**Data on point defects in crystals that contain tantalum: maximum atomic spin moment and maximum shift of a host atom**

The maximum atomic spin moment and maximum shift of a host atom of the 15 point defects in crystals that contain tantalum in the following table are calculated values, obtained with PBEsol as implemented in the unnamed plane-wave code.

\begin{tabular}{lrrrr}
\hline
crystal & crystal structure & defect & max. spin moment of an atom (μB) & max. shift of a host atom (Å) \\
\hline
TaCo2 & R-3m & Co vacancy (site 2 of 2), +1\% biaxial strain in the (111) plane, cell of 23 atoms & 0.072 & 0.07 \\
TaCo3 & Cu3Au type & Ta vacancy, cell of 31 atoms & 1.065 & 0.10 \\
K3TaO8 & I-42m & K vacancy (4-fold site), cell of 23 atoms & 0.077 & 0.13 \\
KTaO3 & cubic perovskite & Ta vacancy, cell of 39 atoms & 0.507 & 0.13 \\
Ba2TaAlO6 & Fm-3m & Ta vacancy, cell of 39 atoms & 0.414 & 0.16 \\
Li5TaO5 & C2/m & Li vacancy (site 1 of 3), cell of 32 atoms & 0.114 & 0.18 \\
YTaSi2O8 & I-4m2 & Ta-on-Si antisite (site 2 of 2), cell of 36 atoms & 0.124 & 0.18 \\
Y2TaNbO8 & C2 & Y vacancy (site 1 of 2), cell of 23 atoms & 0.537 & 0.28 \\
TaAlO4 & P2/c & Ta vacancy, cell of 23 atoms & 0.731 & 0.31 \\
Ba2LaTaO6 & R-3 & Ba vacancy, cell of 39 atoms & 0.181 & 0.37 \\
Ta3NbN4O4 & Cm & Ta interstitial, cell of 37 atoms & 0.126 & 0.42 \\
Li3TaO4 & Pmn2\_1 & Li-on-Ta antisite, cell of 32 atoms & 1.101 & 0.72 \\
Ba2TaBiO6 & R-3 & Ta-on-Ba antisite, cell of 40 atoms & 0.101 & 0.86 \\
LiTa2AgO6 & R3 & Ta vacancy (site 2 of 2), cell of 39 atoms & 0.288 & 1.18 \\
LaYTa2O8 & C2 & Ta vacancy (site 1 of 2), cell of 23 atoms & 0.265 & 1.84 \\
\hline
\end{tabular}

At one end of the range stands the Li-on-Ta antisite in Li3TaO4, whose maximum atomic spin moment of 1.101 μB is the largest in the table, and at the other end the Co vacancy in TaCo2, with 0.072 μB. Across these entries, the maximum shift of a host atom does not follow the maximum atomic spin moment in any recognizable way.